All values in the table below are results of calculations with r2SCAN in the unnamed code. They give the mean nearest-neighbour distance and phonon-limited resistivity at 300 K of 6 crystals that contain silicon.

```
crystal          mean nearest-neighbour distance (Å)  resistivity from phonons at 300 K (μΩ cm)
TiSiGe (F222)                                   2.58                                       13.7
Sc2AlSi2 (Immm)                                 2.58                                       19.3
ZrTiSi4 (Amm2)                                  2.53                                       22.0
TiMoSi4 (F222)                                  2.50                                       25.3
HfTi2NiSi4 (Pm)                                 2.41                                       84.8
NbSiC2 (P6_3mc)                                 1.96                                       49.9
```

Crystals with a higher phonon-limited resistivity at 300 K tend to have a smaller mean nearest-neighbour distance. The tendency does not hold for HfTi2NiSi4 and NbSiC2. With a phonon-limited resistivity at 300 K of 84.8 μΩ cm, HfTi2NiSi4 exceeds NbSiC2 (49.9 μΩ cm), but the mean nearest-neighbour distance of HfTi2NiSi4, 2.41 Å, is larger than that of NbSiC2, 1.96 Å.